## Table of formation energy, density and volume per atom for crystals that contain gold

The table below lists the formation energy, density and volume per atom of 11 crystals that contain gold. All values were calculated with PBE+D3 in CP2K 2026.2.

\begin{tabular}{lrrr}
\hline
crystal & formation energy (eV/atom) & density (g/cm³) & volume per atom (Å³) \\
\hline
Au4C3 (R-3m) & 1.6061 & 13.356 & 14.6 \\
BaAu2Se2 (I4/mmm) & -0.6733 & 9.531 & 24.0 \\
BaSrAu4O8 (I-4) & -1.1612 & 8.889 & 15.2 \\
BaAu2O4 (I4\_1/a) & -1.1438 & 8.834 & 16.0 \\
Al2Au (antifluorite) & -0.4545 & 7.800 & 17.8 \\
Au2HgSiTe4 (I-42m) & 0.0024 & 7.626 & 30.8 \\
GaAuTeSe (P-6m2) & -0.0352 & 6.865 & 28.6 \\
Ag2AuCl3 (P-3m1) & -0.3027 & 6.794 & 21.1 \\
SrAuSi3 (I4mm) & -0.3994 & 6.428 & 19.1 \\
Li7Au2N3 (R-3m) & -0.3715 & 5.859 & 11.4 \\
AlAuBr4 (R-3m) & -0.5090 & 5.801 & 25.9 \\
\hline
\end{tabular}

Sorting the table by the volume per atom leaves the density without any clear pattern. The density of a crystal equals its mean atomic mass divided by its volume per atom. Taking the mass in u and the volume in Å³, one multiplies by 1.6605 to obtain g/cm³. The volume per atom ranges from 11.4 Å³ for Li7Au2N3 to 30.8 Å³ for Au2HgSiTe4.